**Oxygen vacancies: gap between filled and empty levels, outward shift of the neighbours and defect formation energy**

For 13 oxygen vacancies we calculated gap between filled and empty levels, outward shift of the neighbours and defect formation energy with PBEsol, using VASP 6.6.1, and collected the results in the table.

| crystal | crystal structure | defect | gap between filled and empty levels (eV) | mean outward shift of neighbours (Å) | defect formation energy (eV) |
|---|---|---|---|---|---|
| K3TaO8 | I-42m | O vacancy (5-fold site), cell of 23 atoms | 3.139 | −0.6 | 0.1 |
| Al2SiO5 | Pnma | O vacancy (next to 1 Al and 1 Si), cell of 31 atoms | 4.534 | −0.3 | 5.6 |
| Mg4SiGeO8 | P3m1 | O vacancy (site 3 of 4), cell of 27 atoms | 3.240 | −0.2 | 4.1 |
| Mg2Al3GaO8 | Cm | O vacancy (site 8 of 8), cell of 27 atoms | 3.008 | −0.1 | 5.7 |
| GeSnO4 | Pmn2_1 | O vacancy (next to 2 Ge and 1 Sn), cell of 23 atoms | 0.812 | −0.1 | 4.3 |
| Co3O4 | Fd-3m | O vacancy, cell of 27 atoms | 0.000 | −0.1 | 3.6 |
| Ba2H3NO6 | P-62m | O vacancy (3-fold site), cell of 23 atoms | 2.636 | −0.1 | 1.5 |
| MgGeO3 | C2/m | O vacancy (next to 3 Ge and 1 Mg), cell of 29 atoms | 2.632 | −0.1 | 4.3 |
| ScBiSO2 | P-6m2 | O vacancy (4-fold site), cell of 29 atoms | 0.825 | −0.1 | 3.4 |
| NaInO2 | R-3m | O vacancy, cell of 27 atoms | 1.485 | 0.0 | 4.3 |
| NaTi2BiO6 | P4mm | O vacancy (4-fold site), cell of 29 atoms | 0.883 | 0.0 | 4.3 |
| Li8TiO6 | P6_3cm | O vacancy (next to 4 Li and 1 Ti), cell of 29 atoms | 1.371 | 0.1 | 6.4 |
| HfTi3O8 | P2/m | O vacancy (site 3 of 4), cell of 23 atoms | 0.000 | 0.2 | 5.5 |

Averaged over the 3 crystals that contain titanium, the gap between filled and empty levels is 0.751 eV, against 2.231 eV for the rest. There is a tendency for the gap between filled and empty levels to be smaller in crystals whose outward shift of the neighbours is larger. The O vacancy in Li8TiO6 and the O vacancy in Co3O4 go against this. The outward shift of the neighbours is 0.1 Å for the O vacancy in Li8TiO6 and −0.1 Å for the O vacancy in Co3O4, while the gap between filled and empty levels is 1.371 eV for the O vacancy in Li8TiO6 and 0.000 eV for the O vacancy in Co3O4, so the O vacancy in Li8TiO6 has the larger gap between filled and empty levels despite its larger outward shift of the neighbours. The same happens for the O vacancy in NaInO2 and the O vacancy in GeSnO4. Although the O vacancy in NaInO2 has the larger outward shift of the neighbours of the two (0.0 Å for the O vacancy in NaInO2, −0.1 Å for the O vacancy in GeSnO4), its gap between filled and empty levels is larger, with 1.485 eV against 0.812 eV for the O vacancy in GeSnO4. Here the defects carry no charge, and their energies refer to exchange of atoms with the pure elements.